For this exercise we take 14 point defects in crystals that contain tantalum and tabulate their distance to the site's neighbours and density of states near the Fermi level, values that were calculated with r2SCAN using VASP 6.6.1.

\begin{tabular}{lrrrr}
\hline
crystal & crystal structure & defect & mean distance to neighbours (Å) & DOS within 0.4 eV of the Fermi level (states/eV per atom) \\
\hline
Ta3Au & Pm-3n & W-doped, cell of 32 atoms & 3.010 & 1.06 \\
Ta5B6 & Cmmm & 8.33\% N & 2.087 & 0.26 \\
Ta2WMoP4 & Cm & 25\% As & 2.547 & 0.41 \\
Ta3NbC4 & P-6m2 & O-doped, cell of 32 atoms & 2.228 & 0.42 \\
TaSiC2 & P3m1 & 25\% In & 2.155 & 0.23 \\
HfTa2C3 & Immm & 16.7\% B & 2.284 & 0.25 \\
TaS2 & – & Se-doped, sheet, cell of 36 atoms & 2.597 & 0.44 \\
TaP & WC type & 25\% Te, −1.2\% biaxial strain in the (0001) plane & 2.658 & 0.32 \\
ZrTa7C8 & P2/m & 6.25\% N & 2.292 & 0.28 \\
Ta & bcc & 3.12\% Hf & 2.918 & 1.25 \\
HfTaC2 & R-3m & 25\% W & 2.227 & 0.27 \\
Ti2Ta2NbC5 & R3m & 20\% P & 2.604 & 0.40 \\
Ta3Al5 & P4/mmm & 5\% Si & 2.801 & 0.40 \\
Ta4W2CN5 & Pm & S-doped, cell of 24 atoms & 2.371 & 0.31 \\
\hline
\end{tabular}

The distance to the site's neighbours ranges from 2.087 Å for Ta5B6 with 8.33% N up to 3.010 Å for W-doped Ta3Au. The density of states near the Fermi level and the distance to the site's neighbours tend to rise together: where the density of states near the Fermi level is higher, the distance to the site's neighbours is usually larger too. One exception is O-doped Ta3NbC4 compared with TaP with 25% Te. Its density of states near the Fermi level of 0.42 states/eV per atom exceeds the 0.32 states/eV per atom of TaP with 25% Te, while its distance to the site's neighbours of 2.228 Å is smaller than the 2.658 Å of TaP with 25% Te. The 7 crystals that contain carbon have a mean distance to the site's neighbours of 2.309 Å, while the others average 2.660 Å.